The table lists mean nearest-neighbour distance and minimum direct gap for 6 sheets that contain tellurium, calculated with RPBE+D3 in VASP.

\begin{tabular}{lrrr}
\hline
crystal & form & mean nearest-neighbour distance (Å) & minimum direct gap (eV) \\
\hline
InBiTe3 & single layer & 3.0362 & 1.000 \\
As2Te3 & single layer & 2.7324 & 0.719 \\
BiSbTe2S & single layer & 2.9970 & 1.153 \\
BiSbTeSe2 & single layer & 2.9245 & 1.239 \\
BiSbTe3 & single layer & 3.0789 & 1.093 \\
Bi2Te3 & parallel, Te over Bi & 3.1207 & 0.843 \\
\hline
\end{tabular}

No clear link between the mean nearest-neighbour distance and the minimum direct gap appears here. The largest mean nearest-neighbour distance belongs to Bi2Te3 (3.1207 Å), the smallest to As2Te3 (2.7324 Å).